# Films that contain gallium: calculated surface energy and mean nearest-neighbour distance

In the following table you will find 8 films that contain gallium together with their surface energy and mean nearest-neighbour distance. All of these numbers were calculated with SevenNet-0+D3(BJ) in SevenNet.

| crystal | crystal structure | film | surface energy (J/m²) | mean nearest-neighbour distance (Å) |
|---|---|---|---|---|
| GaInO3(0001) | R-3 | 18.8 Å | 1.3 | 1.998 |
| ZnGaTlO4(11-20) | R3m | 8.5 Å | 1.0 | 1.979 |
| GaPO4(100) | I-4 | 4.9 Å | 0.9 | 1.586 |
| AlGaInP3(010) | Cm | 3.9 Å | 0.8 | 2.349 |
| Ga2AsP(11-20) | R3m | 3.9 Å | 0.8 | 2.358 |
| Ga2InAs3(010) | Imm2 | 12.2 Å | 0.7 | 2.477 |
| GaInAsP(11-20) | P3m1 | 8.1 Å | 0.6 | 2.435 |
| GaSb(110) | zinc blende | 8.6 Å | 0.6 | 2.633 |

Of the crystals in the table, 3 contain oxygen. Their mean surface energy is 1.1 J/m², while the others average 0.7 J/m². Crystals with a higher surface energy mostly have a smaller mean nearest-neighbour distance. GaInO3(0001) and GaPO4(100) go against this: with 1.3 J/m² against 0.9 J/m², GaInO3(0001) has the higher surface energy, while its mean nearest-neighbour distance (1.998 Å) is larger than that of GaPO4(100) (1.586 Å).